Results for films that contain gallium: ionisation energy, electron affinity and band gap

The following 10 films that contain gallium are shown with ionisation energy, electron affinity and band gap. The calculations used rSCAN and were run in VASP 6.6.1. The structures were not relaxed with the method used here. They were relaxed with r2SCAN first.

\begin{tabular}{lrrrrr}
\hline
crystal & crystal structure & film & ionisation energy (eV) & electron affinity (eV) & band gap (eV) \\
\hline
GaB2N3(100) & Imm2 & 5.4 Å & 6.099 & 3.39 & 2.707 \\
Ga2O3(0001) & R-3c & 9.0 Å & 7.101 & 3.63 & 3.474 \\
GaAlN2(11-20) & P3m1 & 4.7 Å & 5.687 & 3.76 & 1.928 \\
AlGaInAs3(11-20) & P3m1 & 8.2 Å & 5.403 & 3.97 & 1.435 \\
Ga5As3P2(100) & Imm2 & 7.9 Å & 5.411 & 4.04 & 1.375 \\
GaSb(110) & zinc blende & 13.0 Å & 4.731 & 4.11 & 0.622 \\
Al4GaSb2As3(11-20) & R3m & 8.3 Å & 5.334 & 4.16 & 1.177 \\
GaInP2(11-20) & R3m & 10.0 Å & 5.521 & 4.20 & 1.323 \\
Al2Ga3Sb4As(100) & Imm2 & 8.6 Å & 4.960 & 4.23 & 0.732 \\
Al2GaSb2As(010) & Imm2 & 12.7 Å & 5.057 & 4.34 & 0.720 \\
\hline
\end{tabular}

The ionisation energy and the band gap tend to go together. A higher ionisation energy usually comes with a larger band gap. GaInP2(11-20) and AlGaInAs3(11-20) go against this. The ionisation energy of GaInP2(11-20) is higher, 5.521 eV against 5.403 eV. Yet its band gap is smaller, 1.323 eV against 1.435 eV. Averaged over the 4 crystals that contain antimony, the band gap is 0.813 eV. For the others it is 2.040 eV.